**Crystals of space group Imm2 that contain tin: band gap, Poisson's ratio, bulk modulus and transverse speed of sound**

This table holds band gap, Poisson's ratio, bulk modulus and transverse speed of sound of 10 crystals of space group Imm2 that contain tin. Each value is a PBEsol result from the unnamed code.

| crystal | band gap (eV) | Poisson's ratio | bulk modulus (GPa) | transverse speed of sound (km/s) |
|---|---|---|---|---|
| TiSiGeSnO8 | 1.85 | 0.277 | 232.2 | 4.69 |
| Ge2SnC3 | 1.27 | 0.200 | 165.5 | 4.43 |
| Ge3Sn3N8 | 0.49 | 0.252 | 195.6 | 4.07 |
| SiGeSnPbO8 | 0.48 | 0.306 | 206.3 | 3.59 |
| Mg2Zn2SiSnO8 | 1.87 | 0.334 | 165.7 | 3.48 |
| Si2Ge3Sn | 0.19 | 0.225 | 70.2 | 3.19 |
| SiSn | 0.00 | 0.258 | 60.1 | 2.76 |
| SiGe3Sn2 | 0.00 | 0.241 | 59.6 | 2.68 |
| Ge3Sn2C | 0.00 | 0.259 | 69.2 | 2.59 |
| GeSn2Pb2 | 0.00 | 0.320 | 38.3 | 1.51 |

Mostly, the transverse speed of sound is higher in crystals whose bulk modulus is higher. The tendency does not always hold. For SiGeSnPbO8, the bulk modulus is higher than for Ge2SnC3 (206.3 GPa against 165.5 GPa), and still its transverse speed of sound is lower (3.59 km/s against 4.43 km/s). The bulk modulus ranges from 38.3 GPa for GeSn2Pb2 to 232.2 GPa for TiSiGeSnO8. Mean bulk modulus: 201.4 GPa for the 3 crystals that contain oxygen, 94.1 GPa for the others.

These results say nothing about whether each crystal can be made. A few exist only on paper.